Work function and density of states near the Fermi level across films with (110) faces

We calculate the work function and density of states near the Fermi level of 8 films with (110) faces with PBEsol, using VASP 6.6.1, and collect the results below.

```
crystal	crystal structure	film	work function (eV)	DOS within 0.2 eV of the Fermi level (states/eV per atom)
ZrVC2(110)	P4/mmm	6.7 Å	3.4	0.4
In4Ni(110)	Ccce	10.9 Å	4.0	0.5
YAuPb(110)	half-Heusler	7.1 Å	4.1	0.9
ZrHfC2(110)	P4/mmm	9.3 Å	4.1	0.2
Sn(110)	Ia-3	11.2 Å, H-capped	4.4	0.1
Ti2ZnSn(110)	Pmmm	4.7 Å	4.6	1.3
Zn2NiCu(110)	Pmmm	10.4 Å	4.8	0.4
VWSi4(110)	C2/m	8.8 Å	5.0	0.6
```

The table shows no clear relation between the work function and the density of states near the Fermi level.